Listed are 10 crystals of three elements together with their minimum direct gaps. The numbers come from calculations with HSE06@PBE, run in GPAW. The crystal structures were relaxed beforehand with PBEsol, a different method from the one used for the values here. Keep in mind that the mean atomic mass is simply worked out from the formula and is not an output of the calculations.

| crystal | minimum direct gap (eV) | mean atomic mass (u) |
|---|---|---|
| Li3AlN2 (I4_1/amd) | 1.44 | 13 |
| ZnSiN2 (R-3m) | 4.27 | 30 |
| Rb2TeBr6 (Fm-3m) | 2.82 | 86 |
| W3MoO12 (P4mm) | 1.81 | 52 |
| K2PtH6 (Fm-3m) | 5.08 | 31 |
| Zn3Te2S (I-4m2) | 1.97 | 81 |
| Mg2PI (P3m1) | 1.99 | 52 |
| CsBiF6 (R-3) | 5.45 | 57 |
| YAgTe2 (P-42_1m) | 1.64 | 113 |
| KLiO2 (P6_3/mmc) | 4.78 | 20 |

Within this table, the minimum direct gap and the mean atomic mass look unrelated. Of all entries, CsBiF6 has the largest minimum direct gap (5.45 eV) and Li3AlN2 has the smallest minimum direct gap (1.44 eV). Averaged over the 3 crystals that contain tellurium, the minimum direct gap is 2.14 eV, compared with 3.55 eV for the rest.